**Crystals that contain potassium: band gaps**

The table below lists the band gaps of 8 crystals that contain potassium, which we calculate with r2SCAN in GPAW. A relaxation with PBE provides the crystal structures used here. The column for mean atomic mass comes from the formula alone and not from the calculations.

```
crystal     structure  mean atomic mass (u)  band gap (eV)
K2Au2I3Cl3       Fmm2                 95.92          0.588
KNbSe2       P6_3/mmc                 72.49          0.848
K2AgBi           Cmcm                 98.76          1.079
K4Ag2SbAs        Amm2                 71.10          1.451
K2NaAlAs2        Ibam                 46.34          1.513
K2TaNbO6        Fm-3m                 44.80          2.182
CsK3Br4         Im-3m                 71.23          4.530
KBr         CsCl type                 59.50          4.604
```

In most cases, a crystal with a larger band gap has a lower mean atomic mass. Compared with K2NaAlAs2, CsK3Br4 has a larger band gap, 4.530 eV against 1.513 eV, but a mean atomic mass that is higher, 71.23 u against 46.34 u. The band gap ranges from 0.588 eV for K2Au2I3Cl3 to 4.604 eV for KBr.